## Calculated elastic constant C12, longitudinal speed of sound and maximum zone-centre phonon frequency without LO shift for crystals that contain molybdenum

We calculated the elastic constant C12, longitudinal speed of sound and maximum zone-centre phonon frequency without LO shift of 11 crystals that contain molybdenum with PET-OMAD-S, using UPET 0.3.1, and list them in the table.

| crystal | structure | C12 (GPa) | longitudinal speed of sound (km/s) | max. phonon at Γ, no LO shift (cm⁻¹) |
|---|---|---|---|---|
| TiMoCN | P4/mmm | 250.41 | 7.864 | 619.23 |
| MoPb2 | P6_222 | 65.17 | 3.439 | 158.29 |
| TaMo2 | I4/mmm | 158.62 | 5.183 | 266.44 |
| TiMo2N | P4/nmm | 149.42 | 6.910 | 649.39 |
| AgMo3 | Cu3Au type | 205.06 | 5.623 | 236.90 |
| AlRh2Mo | P4/mmm | 109.65 | 6.341 | 341.34 |
| ZrMoN2 | P4/mmm | 283.34 | 7.411 | 520.52 |
| TiMoCN | P3m1 | 146.87 | 8.346 | 725.95 |
| ZrTiMoN3 | I4mm | 272.46 | 7.059 | 594.31 |
| Ta2Mo | CdI2 type | 163.39 | 4.328 | 193.69 |
| Nb2Mo | I4/mmm | 129.43 | 5.190 | 225.17 |

- Of the crystals in the table, TiMoCN (P3m1) has the highest longitudinal speed of sound, at 8.346 km/s, while MoPb2 has the lowest, at 3.439 km/s.
- The longitudinal speed of sound and the maximum zone-centre phonon frequency without LO shift largely go together: a higher longitudinal speed of sound usually comes with a higher maximum zone-centre phonon frequency without LO shift.
- ZrMoN2 and TiMo2N provide a counterexample. The longitudinal speed of sound of ZrMoN2 is higher (7.411 km/s against 6.910 km/s), but the maximum zone-centre phonon frequency without LO shift of ZrMoN2 is lower (520.52 cm⁻¹ against 649.39 cm⁻¹).
- Among the crystals, 5 contain nitrogen. Their longitudinal speed of sound averages 7.518 km/s, while that of the others averages 5.017 km/s.

Calculations like these cannot confirm that every one of these crystals is obtainable, and a number of them exist only on paper.